## Computed band gap, density and shortest interatomic distance of selected crystals of space group P4mm

Listed here are 6 crystals of space group P4mm with their band gap, density and shortest interatomic distance. I obtained every value from PBEsol calculations run in the unnamed code.

| crystal | band gap (eV) | density (g/cm³) | shortest distance (Å) |
|---|---|---|---|
| KNbO3 | 1.6 | 4.66 | 1.86 |
| SrZrO3 | 3.4 | 5.32 | 2.00 |
| BaTiO3 | 1.9 | 6.12 | 1.84 |
| BiFeO3 | 0.4 | 7.92 | 1.81 |
| PbTiO3 | 1.7 | 7.93 | 1.76 |
| LaWN3 | 0.0 | 9.46 | 1.83 |

Where the density is higher, the shortest interatomic distance tends to be smaller. SrZrO3 and KNbO3 go against this: SrZrO3 has the higher density of the two (5.32 g/cm³ against 4.66 g/cm³), yet its shortest interatomic distance is larger (2.00 Å against 1.86 Å). SrZrO3 has the largest shortest interatomic distance in the table, at 2.00 Å, and PbTiO3 the smallest, at 1.76 Å.